Crystals of space group I4/mmm: volume per atom, c-axis product of resistivity and mean free path and basal-plane Drude plasma energy

For 15 crystals of space group I4/mmm, the volume per atom, c-axis product of resistivity and mean free path and basal-plane Drude plasma energy were calculated with PBE. The calculations were run in VASP 6.6.1, and the results are collected in the table below.

| crystal | volume per atom (Å³) | c-axis product of resistivity and mean free path (×10⁻¹⁶ Ω m²) | basal-plane Drude plasma energy (eV) |
|---|---|---|---|
| Ti2Ag | 17.32 | 10.171 | 3.56 |
| AlNi2Se2 | 17.70 | 11.199 | 4.28 |
| YNi2P2C | 13.50 | 12.285 | 4.60 |
| Re2W | 15.45 | 5.353 | 8.82 |
| LaRu2Ge2 | 19.06 | 9.938 | 3.10 |
| Ti2Cd | 18.45 | 29.604 | 3.21 |
| HfTa2C3 | 11.61 | 8.737 | 6.55 |
| HfNi2Si2 | 13.64 | 7.371 | 4.65 |
| HfAl3 | 17.19 | 15.860 | 4.90 |
| TiH2 | 7.19 | 13.764 | 3.01 |
| TiMo2 | 15.85 | 14.680 | 6.81 |
| LuPb2 | 28.86 | 10.701 | 6.92 |
| VPt3 | 14.95 | 10.147 | 4.47 |
| NbAl3 | 16.04 | 62.349 | 1.56 |
| YAu2Si2 | 18.66 | 14.887 | 4.91 |

The volume per atom ranges from 7.19 Å³ for TiH2 to 28.86 Å³ for LuPb2. No clear trend connects the volume per atom with the c-axis product of resistivity and mean free path here. TiMo2 and NbAl3 have nearly the same volume per atom, at 15.85 Å³ and 16.04 Å³. Their c-axis products of resistivity and mean free path, however, differ clearly: 14.680 ×10⁻¹⁶ Ω m² and 62.349 ×10⁻¹⁶ Ω m².